Crystals of space group Cm that contain sulfur: density, formation energy and mean nearest-neighbour distance

This table holds density, formation energy and mean nearest-neighbour distance for 11 crystals of space group Cm that contain sulfur, all calculated in CP2K at the PBE+D3(BJ) level.

```
crystal	density (g/cm³)	formation energy (eV/atom)	mean nearest-neighbour distance (Å)
InBi2SbS6	5.92	-0.4272	2.5864
BiSbS3	5.86	-0.3660	2.5850
Cd6Te3Se2S	5.52	-0.4579	2.6705
Zn3CdTe2SeS	5.35	-0.5284	2.4855
Cd3Se2S	5.29	-0.6089	2.5883
Cd6TeSe2S3	5.19	-0.5710	2.6049
Cd3SeS2	4.98	-0.6390	2.5680
Zn4TeS3	4.66	-0.7437	2.3746
Ge2Se3S	4.13	-0.2166	2.3293
MgZn2CdS4	3.77	-0.9750	2.3782
Ge2SeS3	3.41	-0.3197	2.2750
```

Formation energy ranges from -0.9750 eV/atom for MgZn2CdS4 to -0.2166 eV/atom for Ge2Se3S. Density and formation energy show no clear relation in this table. For the 3 crystals that contain zinc, the mean formation energy comes to -0.7490 eV/atom. The other crystals give -0.4508 eV/atom. Some of these crystals exist only on paper. The calculations do not show which of them can be made.